For 8 crystals of space group I-42m, we calculate the mean nearest-neighbour distance, minimum optical phonon frequency and maximum zone-centre phonon frequency without LO shift with MACE-MPA-0+D3(BJ), running the calculations in MACE, and collect the results in the table below.

| crystal | mean nearest-neighbour distance (Å) | min. optical phonon at Γ (cm⁻¹) | max. phonon at Γ, no LO shift (cm⁻¹) |
|---|---|---|---|
| CdAg2SiTe4 | 2.6335 | 28.4 | 326 |
| SrAl2PbO6 | 2.0169 | −133.8 | 674 |
| TiTa2SnO8 | 1.9494 | −181.5 | 760 |
| KLaHf2O6 | 2.1847 | −94.1 | 769 |
| SrTiAl2O6 | 1.9637 | −305.9 | 787 |
| KScTi2O6 | 2.0404 | −220.7 | 798 |
| YScAl2O6 | 1.9408 | −248.3 | 816 |
| YTiAl2O6 | 1.9342 | −271.5 | 834 |

Crystals with a larger mean nearest-neighbour distance mostly have a higher minimum optical phonon frequency as well. The trend does not hold for SrTiAl2O6 and YScAl2O6. The mean nearest-neighbour distance of SrTiAl2O6 (1.9637 Å) exceeds that of YScAl2O6 (1.9408 Å), while the minimum optical phonon frequency of SrTiAl2O6 (−305.9 cm⁻¹) is lower than the −248.3 cm⁻¹ of YScAl2O6. CdAg2SiTe4 has the largest mean nearest-neighbour distance in the table, 2.6335 Å, while YTiAl2O6 has the smallest, 1.9342 Å.

Readers should treat any negative entry in the phonon table as an imaginary frequency. Its presence means that this arrangement of atoms is not a stable one.